With rev-vdW-DF2 in CP2K 2026.2, the density of states near the Fermi level and Fermi velocity were calculated for 8 crystals of three elements, and the table collects the results. The calculations start from structures relaxed earlier with r2SCAN. Only the mean atomic mass is taken directly from the formula.

```
crystal           DOS within 0.2 eV of the Fermi level (states/eV per atom)  mean atomic mass (u)  mean Fermi velocity (×10⁵ m/s)
NbPtMo2 (P4/mmm)                                                        1.0                 120.0                             5.1
NbCu2Pt (P4/mmm)                                                        1.2                 103.8                             3.1
Hf2SiC (Imm2)                                                           0.7                  99.3                             3.3
TaWMo (Fmm2)                                                            0.5                 153.6                             7.4
NbPtRh2 (P4/mmm)                                                        0.7                 123.5                             3.8
TaWN2 (P-6m2)                                                           0.4                  98.2                             5.3
Zr2AsN (P4/mmm)                                                         0.4                  67.8                             7.5
WMoN2 (P-6m2)                                                           0.5                  77.0                             6.2
```

As a tendency, crystals whose Fermi velocity is higher have a lower density of states near the Fermi level. A counterexample is TaWMo, whose Fermi velocity of 7.4 ×10⁵ m/s is higher than the 5.3 ×10⁵ m/s of TaWN2, while its density of states near the Fermi level, 0.5 states/eV per atom, is higher than the 0.4 states/eV per atom found for TaWN2. A mean density of states near the Fermi level of 1.0 states/eV per atom holds for the 3 crystals that contain niobium, and one of 0.5 states/eV per atom for the others.